This entry collects bulk modulus, maximum zone-centre phonon frequency without LO shift and shear modulus of 7 crystals that contain bismuth, each obtained with SevenNet-l3i5 in SevenNet.

| crystal | structure | bulk modulus (GPa) | max. phonon at Γ, no LO shift (cm⁻¹) | shear modulus (GPa) |
|---|---|---|---|---|
| LaAl2BiO6 | P4/mmm | 205.28 | 681 | 110 |
| CsZr2BiO6 | P4/mmm | 144.93 | 729 | 66 |
| Li2NbBiO6 | R-3 | 120.76 | 724 | 65 |
| CuBi2O6 | P4_2/mnm | 120.68 | 528 | 30 |
| La2AlBiO6 | R-3 | 111.44 | 580 | 42 |
| KBiF4 | Cmmm | 26.76 | 446 | 11 |
| MgSnBi2 | R3m | 23.73 | 210 | 3 |

Crystals with a higher shear modulus mostly have a higher maximum zone-centre phonon frequency without LO shift as well, though not without exception. The tendency does not hold for LaAl2BiO6 and CsZr2BiO6. With a higher shear modulus (110 GPa against 66 GPa), LaAl2BiO6 still has a lower maximum zone-centre phonon frequency without LO shift (681 cm⁻¹ against 729 cm⁻¹). CsZr2BiO6 has the highest maximum zone-centre phonon frequency without LO shift in the table (729 cm⁻¹), and MgSnBi2 has the lowest maximum zone-centre phonon frequency without LO shift (210 cm⁻¹).